### Calculated values of density of states near the Fermi level, change in volume per atom and distance to the site's neighbours across point defects in crystals that contain ruthenium

For 11 point defects in crystals that contain ruthenium, we report the density of states near the Fermi level, change in volume per atom and distance to the site's neighbours as obtained from calculations with PBEsol, run in VASP 6.6.1.

<table>
<tr><th>crystal</th><th>crystal structure</th><th>defect</th><th>DOS within 0.4 eV of the Fermi level (states/eV per atom)</th><th>change in volume (%)</th><th>mean distance to neighbours (Å)</th></tr>
<tr><td>NiRu2</td><td>P-3m1</td><td>25% Co</td><td>1.35</td><td>-3.807</td><td>2.545</td></tr>
<tr><td>Ir5Ru3</td><td>Amm2</td><td>16.7% Cu</td><td>0.95</td><td>-0.618</td><td>2.691</td></tr>
<tr><td>TiTaCoRu</td><td>P4mm</td><td>25% Ni</td><td>0.88</td><td>0.107</td><td>2.804</td></tr>
<tr><td>RuO2</td><td>rutile</td><td>6.25% N</td><td>0.67</td><td>0.360</td><td>1.884</td></tr>
<tr><td>Ti2Al3Ru</td><td>I-4m2</td><td>8.33% Ge</td><td>0.54</td><td>-0.217</td><td>2.861</td></tr>
<tr><td>NbAl2Ru</td><td>I-4m2</td><td>20% Zr</td><td>0.48</td><td>1.252</td><td>2.813</td></tr>
<tr><td>LaRu2Si2</td><td>I4/mmm</td><td>As-doped, cell of 25 atoms</td><td>0.47</td><td>0.408</td><td>2.424</td></tr>
<tr><td>IrRuO4</td><td>P-42_1m</td><td>Sb-doped, cell of 24 atoms</td><td>0.46</td><td>1.745</td><td>2.015</td></tr>
<tr><td>Al2NiRu</td><td>Heusler</td><td>Si-doped, cell of 32 atoms</td><td>0.40</td><td>-0.412</td><td>2.477</td></tr>
<tr><td>TiRuO4</td><td>Cmmm</td><td>25% N</td><td>0.28</td><td>3.768</td><td>2.006</td></tr>
<tr><td>RuSi</td><td>CsCl type</td><td>3.12% Pd</td><td>0.20</td><td>0.433</td><td>2.578</td></tr>
</table>

The density of states near the Fermi level is highest for NiRu2 with 25% Co, with 1.35 states/eV per atom, and lowest for RuSi with 3.12% Pd, with 0.20 states/eV per atom. Across the table, crystals with a larger change in volume per atom tend to have a lower density of states near the Fermi level, although the trend is not strict. Set against Si-doped Al2NiRu, RuO2 with 6.25% N breaks the pattern: with 0.360 % its change in volume per atom is larger than the -0.412 % of Si-doped Al2NiRu, but with 0.67 states/eV per atom its density of states near the Fermi level is higher than the 0.40 states/eV per atom of Si-doped Al2NiRu. A further exception is Sb-doped IrRuO4, which has a larger change in volume per atom than RuSi with 3.12% Pd (1.745 % against 0.433 %), yet its density of states near the Fermi level, at 0.46 states/eV per atom, is higher than that of RuSi with 3.12% Pd, which is 0.20 states/eV per atom.